# Computed values of Debye temperature and minimum direct gap for crystals that contain gallium

The table below contains 9 crystals that contain gallium, together with their Debye temperature and minimum direct gap as calculated in VASP with r2SCAN.

```
crystal,structure,elastic Debye temperature (K),minimum direct gap (eV)
AlGa4As5,I-4,359,1.28
Y2ScGaN4,P2/m,594,0.95
GaAgSe2,P-4m2,208,0.33
Al3GaSbAs3,R3m,357,0.56
GaInAg2S4,I-42m,231,0.86
GaN,P6_3/mmc,560,1.84
Ga3SbAs2,I-4m2,312,0.42
Al3GaSb2As2,Pm,328,0.69
YGa2InN4,P2/m,481,0.70
```

The Debye temperature broadly follows the minimum direct gap: where the minimum direct gap is larger, the Debye temperature is mostly higher too. The tendency does not hold for every pair. For GaInAg2S4, the minimum direct gap is larger than for Al3GaSbAs3 (0.86 eV and 0.56 eV), but the Debye temperature is lower (231 K and 357 K). Averaged over the 3 crystals that contain nitrogen, the Debye temperature is 545 K. For the remaining crystals the mean is 299 K.